## Crystals that contain nickel: elastic constant C11, minimum optical phonon frequency and elastic constant C13

For 13 crystals that contain nickel, we worked out the elastic constant C11, minimum optical phonon frequency and elastic constant C13. The method was PET-OMat-S, and the program was UPET 0.3.1. The table shows the values.

```
crystal,C11 (GPa),min. optical phonon at Γ (cm⁻¹),C13 (GPa)
TaNiGe2 (I4/mmm),148.84,-129.0,101.8
In7Ni4Cu3 (P3m1),39.93,11.3,48.0
NiCu2Ag3Sn2 (R3m),95.39,25.1,64.2
In3Co3Ni2Pd4 (P3m1),198.31,30.2,98.3
In3Ni2Au3Pd4 (P3m1),190.58,30.5,85.1
NiRu11 (P-6m2),512.57,41.7,158.1
FeCoNi3Pt3 (P-4m2),245.83,85.9,135.9
MnCoNi3Pt3 (P-4m2),250.60,86.3,138.3
Al3CoNiCu (P4mm),193.34,126.8,121.2
Ni6Si2C (P-62m),310.49,142.2,191.6
Ni3RuSi4 (R3),282.02,143.8,149.2
Sc3Al3Ga2Ni (P-62m),174.46,146.9,64.7
FeNi2SbO6 (R3),293.41,156.3,101.8
```

- Crystals with a higher elastic constant C13 mostly have a higher elastic constant C11 as well. This is a trend, not a strict rule.
- FeCoNi3Pt3 does not fit the trend when compared with FeNi2SbO6. It has the higher elastic constant C13 of the two (135.9 GPa and 101.8 GPa). However, its elastic constant C11 is lower (245.83 GPa and 293.41 GPa).
- Ni6Si2C has the highest elastic constant C13 in the table, at 191.6 GPa. In7Ni4Cu3 has the lowest elastic constant C13, at 48.0 GPa.

We write imaginary phonon frequencies as negative numbers in the table. Such a frequency means that the structure is not stable in this form.